### Computed values for crystals of four elements: band gaps

The table summarizes PBEsol results from GPAW with local orbitals for the band gaps of 15 crystals of four elements. The geometries were taken from an earlier relaxation carried out with r2SCAN. The mean atomic mass is not a calculated result but follows directly from the chemical formula.

```
crystal,structure,band gap (eV),mean atomic mass (u)
K2GeSnCl6,Pm,3.07,48.2
ZrHfSn2O8,P-1,2.43,52.9
Na3Y3Se2S4,P-1,2.03,51.8
Sc2In2N3F3,C2,1.70,41.9
HfSi2GeO8,Pmmm,1.41,36.3
CaAu2SiS4,I222,1.34,73.8
AlBPN,P3m1,1.31,20.7
Be2SiGeAs4,I-4,0.60,52.3
Sc2In2Sb3F3,C2,0.00,74.2
ZnCd2Hg3Te6,P1,0.00,138.1
ZnHgTeSe,P3m1,0.00,118.1
AlGa2InSb4,P222_1,0.00,96.0
Zn2CdHg3Te6,Cm,0.00,134.2
ZnCu2PbS4,Pmn2_1,0.00,66.0
Ga2CuAuSe4,I-4,0.00,89.5
```

In this set the band gap and the mean atomic mass pull in opposite directions: where the band gap is larger, the mean atomic mass is mostly lower. Not every crystal follows this pattern. Compare ZrHfSn2O8 and AlBPN, whose band gap values are 2.43 eV and 1.31 eV, respectively. Although the band gap of ZrHfSn2O8 is larger, its mean atomic mass (52.9 u) is higher than that of AlBPN (20.7 u). The mean band gap is 0.00 eV among the 4 crystals that contain zinc and 1.26 eV among the rest.

Calculations of this kind do not tell us whether all of these crystals can actually be made, and some of them exist only on paper.